## Calculated volume per atom and band gap for crystals that contain zirconium

The values below were calculated, not measured. They cover volume per atom and band gap for 16 crystals that contain zirconium and were obtained with AM05 in VASP 6.6.1. The mean atomic mass was derived from the formula alone. With AM05, calculated band gaps usually come out smaller than the measured values.

| crystal | structure | mean atomic mass (u) | volume per atom (Å³) | band gap (eV) |
|---|---|---|---|---|
| La3ZrO | Pm-3m | 104.8 | 25.1 | 0.00 |
| Ba2ZrTiSe6 | Pmm2 | 88.8 | 27.0 | 0.00 |
| ZrWN2 | Imm2 | 75.8 | 10.9 | 0.00 |
| ZrHf3O8 | P-42m | 62.9 | 10.9 | 4.38 |
| Zr3TaC4 | Pm-3m | 62.8 | 12.2 | 0.00 |
| ZrAlCu2 | Heusler | 61.3 | 14.7 | 0.00 |
| ZrMoN2 | P4/mmm | 53.8 | 10.8 | 0.00 |
| Ba2ZrGeO6 | P4/mmm | 53.5 | 13.4 | 1.78 |
| ZrC | zinc blende | 51.6 | 16.1 | 0.42 |
| BaSrZr2O6 | I-42m | 50.3 | 14.2 | 3.52 |
| BaZrTiSnO6 | P4mm | 49.1 | 13.9 | 1.10 |
| Ca2ZrTaO6 | P4/mmm | 44.8 | 13.2 | 0.00 |
| Zr2HfTiO8 | P-1 | 44.7 | 12.0 | 2.46 |
| ZrGeO3 | P4mm | 42.4 | 13.9 | 1.44 |
| ZrSiC2 | R3m | 35.8 | 13.1 | 0.95 |
| ZrSiO4 | I4_1/amd | 30.6 | 10.9 | 4.69 |

The largest volume per atom was found for Ba2ZrTiSe6, at 27.0 Å³. The smallest volume per atom was that of ZrMoN2, at 10.8 Å³. No clear relation between band gap and volume per atom was found in this table.